# Bulk modulus and mean nearest-neighbour distance in a set of crystals that contain germanium

We list 10 crystals that contain germanium in the table below. Each row shows the bulk modulus and mean nearest-neighbour distance of one crystal. These values were computed with PBEsol in VASP.

| crystal | structure | bulk modulus (GPa) | mean nearest-neighbour distance (Å) |
|---|---|---|---|
| LiInGe | half-Heusler | 48.43 | 2.7234 |
| Si4GeSn | Pmma | 77.35 | 2.4126 |
| HfGe2SnO8 | I-4m2 | 199.96 | 1.8109 |
| Zn3Si2GeC3S3 | P31m | 130.25 | 2.0387 |
| GeSnO4 | Pmmm | 203.64 | 1.9528 |
| BaGe2 | CdI2 type | 49.11 | 2.8187 |
| ScNi2Ge2 | I4/mmm | 135.84 | 2.4398 |
| HfSiGeSnO8 | Imm2 | 219.78 | 1.8651 |
| CaGe | Cmcm | 50.96 | 2.8232 |
| KGeI3 | cubic perovskite | 21.17 | 3.1346 |

Crystals with a higher bulk modulus mostly have a smaller mean nearest-neighbour distance. Compare CaGe with LiInGe. The bulk modulus is higher for CaGe (50.96 GPa against 48.43 GPa). The mean nearest-neighbour distance is larger for CaGe (2.8232 Å against 2.7234 Å). This runs against the tendency.

Among these crystals, the bulk modulus is highest for HfSiGeSnO8 (219.78 GPa). It is lowest for KGeI3 (21.17 GPa). Consider the 3 crystals that contain oxygen. Their bulk modulus has a mean of 207.79 GPa. The other crystals have a mean bulk modulus of 73.30 GPa.